The following table summarizes the elastic constant C12 and formation energy of 11 crystals that contain sodium, as calculated with the unnamed plane-wave code at the PBEsol level.

```
crystal      structure  C12 (GPa)  formation energy (eV/atom)
Na3VTe4          P-43m       2.75                       -0.45
NaAgTe          P4/nmm      10.61                       -0.52
KNaAl2Te4         I422      18.07                       -0.70
Na2GaInS4          I-4      28.52                       -0.92
K2Na3F5         I4/mmm      30.63                       -2.66
Na3CrF6          P-31c      31.38                       -2.75
Na3AgO2           R-3m      33.29                       -0.85
NaCdP           P6_3mc      41.77                       -0.25
NaMoSO             R3m      50.20                       -1.18
NaPt2      cubic Laves     102.69                       -0.29
NaLiNb2O6           R3     108.94                       -2.57
```

The highest elastic constant C12 in the table is found for NaLiNb2O6 (108.94 GPa), and the lowest for Na3VTe4 (2.75 GPa). The elastic constant C12 does not vary in any systematic way with the formation energy for these crystals.